### Table of electron affinity and band gap for sheets that contain aluminium

Calculated values of electron affinity and band gap for 7 sheets that contain aluminium follow. All runs used PBE+D4 in CP2K.

```
crystal  electron affinity (eV)  band gap (eV)
AlHO2                     0.677          5.051
AlB2N3                    1.396          4.014
AlHSO                     1.447          4.066
Al2BN3                    1.905          3.394
AlBP2                     3.683          1.751
Al2SeS                    3.942          2.043
AlGaCl6                   4.081          3.882
```

As a rule, a larger electron affinity goes with a smaller band gap in this table. Compare AlGaCl6 and AlBP2: the electron affinity is 4.081 eV against 3.683 eV, the band gap 3.882 eV against 1.751 eV, so AlGaCl6 combines a larger electron affinity with a band gap that is larger. AlGaCl6 has the largest electron affinity in the table (4.081 eV), and AlHO2 has the smallest (0.677 eV).